Here we look at 10 sheets that contain bismuth. Their ionisation energy and mean nearest-neighbour distance, given in the table, come from calculations with PBEsol carried out in VASP 6.6.1.

| crystal | ionisation energy (eV) | mean nearest-neighbour distance (Å) |
|---|---|---|
| NbBiSe2S2 | 5.5 | 2.5163 |
| BiSb3S6 | 5.9 | 2.6519 |
| BiAsTeSe2 | 5.5 | 2.7861 |
| BiSb3Se6 | 5.5 | 2.8043 |
| BiSb5Se9 | 5.5 | 2.8185 |
| Bi3SbSe6 | 5.8 | 2.8452 |
| GaBi3Te6 | 5.2 | 2.9315 |
| BiSbTe2S | 5.2 | 2.9494 |
| Bi3SbTe4Se2 | 5.4 | 2.9739 |
| BiSb3Te6 | 5.1 | 3.0092 |

There is a general tendency for the mean nearest-neighbour distance to be smaller in crystals whose ionisation energy is higher, even if not every pair follows it. A case that runs against it is Bi3SbSe6, whose ionisation energy of 5.8 eV exceeds the 5.5 eV of NbBiSe2S2, while its mean nearest-neighbour distance of 2.8452 Å is larger than the value for NbBiSe2S2, 2.5163 Å. For the 5 crystals that contain tellurium, the ionisation energy averages 5.3 eV, whereas the remaining crystals have a mean of 5.6 eV.